### Crystals of space group P6_422: density and lattice parameter a

Calculated values of density and lattice parameter a for 7 crystals of space group P6_422 follow. Method: SevenNet-0, program: SevenNet 0.13.0. Mean atomic mass comes from the formula, not from the calculations.

```
crystal  density (g/cm³)  mean atomic mass (u)   a (Å)
ZnTe                 6.0                    96  4.3035
VSi2                 4.6                    36  4.5629
WSi2                 9.7                    80  4.6273
TaSi2                8.9                    79  4.8088
NbSi2                5.6                    50  4.8207
AlPO4                2.3                    20  5.1645
TiO2                 2.2                    27  5.7506
```

Crystals with a higher density mostly have a higher mean atomic mass as well. Compare WSi2 with ZnTe: density 9.7 g/cm³ and 6.0 g/cm³, mean atomic mass 80 u and 96 u. Here the higher density comes with the lower mean atomic mass. The lower density of ZnTe comes from the room its atoms take up. Its volume per atom is 26.682 Å³, compared with 13.664 Å³ for WSi2, and this more than offsets the heavier atoms. The density ranges from 2.2 g/cm³ for TiO2 to 9.7 g/cm³ for WSi2.